Below are 7 crystals of space group Fddd that contain selenium with their lattice parameter a, minimum direct gap and lattice parameter b. The values were calculated with PBEsol, using VASP.

```json
[
  {"crystal": "Na2Pd3Se4", "a (Å)": 6.544, "minimum direct gap (eV)": 0.56, "b (Å)": 10.15},
  {"crystal": "K2VAgSe4", "a (Å)": 5.876, "minimum direct gap (eV)": 1.06, "b (Å)": 13.18},
  {"crystal": "Cs2Pd3Se4", "a (Å)": 6.406, "minimum direct gap (eV)": 1.17, "b (Å)": 11.19},
  {"crystal": "K2Pd3Se4", "a (Å)": 6.302, "minimum direct gap (eV)": 0.82, "b (Å)": 10.94},
  {"crystal": "Ag2SeO4", "a (Å)": 5.733, "minimum direct gap (eV)": 0.53, "b (Å)": 11.29},
  {"crystal": "Rb2Pd3Se4", "a (Å)": 6.346, "minimum direct gap (eV)": 0.96, "b (Å)": 11.08},
  {"crystal": "Cs2NbCuSe4", "a (Å)": 5.727, "minimum direct gap (eV)": 2.04, "b (Å)": 14.47}
]
```

Crystals with a larger lattice parameter b mostly have a smaller lattice parameter a, though not without exceptions. An exception is Cs2Pd3Se4: its lattice parameter b is larger than that of K2Pd3Se4 (11.19 Å against 10.94 Å), yet its lattice parameter a is larger (6.406 Å against 6.302 Å). Of the crystals, 4 contain palladium. Their mean lattice parameter a is 6.399 Å, that of the others 5.779 Å. The lattice parameter a is largest for Na2Pd3Se4 (6.544 Å) and smallest for Cs2NbCuSe4 (5.727 Å).